For 15 crystals of space group Amm2, the table reports density and volume per atom as obtained from calculations with PBEsol. These calculations were carried out in Quantum ESPRESSO. The mean atomic mass requires no calculation beyond the formula of each crystal.

```
crystal      density (g/cm³)  mean atomic mass (u)  volume per atom (Å³)
Mg4Te2SeS                3.4                  57.9                28.485
B4AsP2N                  3.8                  24.3                10.624
SrTi2SnO6                5.5                  39.8                12.127
ScBSb2                   6.0                  74.8                20.612
TiAl2CoNi2               6.3                  46.4                12.229
V2Mo2Si5Ge3              6.7                  54.3                13.511
HfTiSn2O6                7.0                  56.0                13.274
BaZr2PbO6                7.1                  62.3                14.548
Zr2HfGeO8                7.2                  46.8                10.850
CoCuBC                   7.5                  36.3                 8.035
Zr2NbRu3Si3              8.1                  73.6                15.187
KHf2BiO6                 8.4                  70.1                13.912
Hf2Ru3MoSi3             10.5                  93.4                14.755
TaNb2N3                 10.6                  68.1                10.639
Co2PdPt3Si3             12.3                  99.3                13.389
```

The volume per atom ranges from 8.035 Å³ for CoCuBC to 28.485 Å³ for Mg4Te2SeS. In most cases, a larger volume per atom goes with a higher mean atomic mass. A counterexample is found in Mg4Te2SeS and Co2PdPt3Si3. With 28.485 Å³ against 13.389 Å³, Mg4Te2SeS has the larger volume per atom. With 57.9 u against 99.3 u, its mean atomic mass is still lower than that of Co2PdPt3Si3. A similar volume per atom does not imply a similar mean atomic mass. HfTiSn2O6 and Co2PdPt3Si3 have volumes per atom of 13.274 Å³ and 13.389 Å³ but mean atomic masses of 56.0 u and 99.3 u.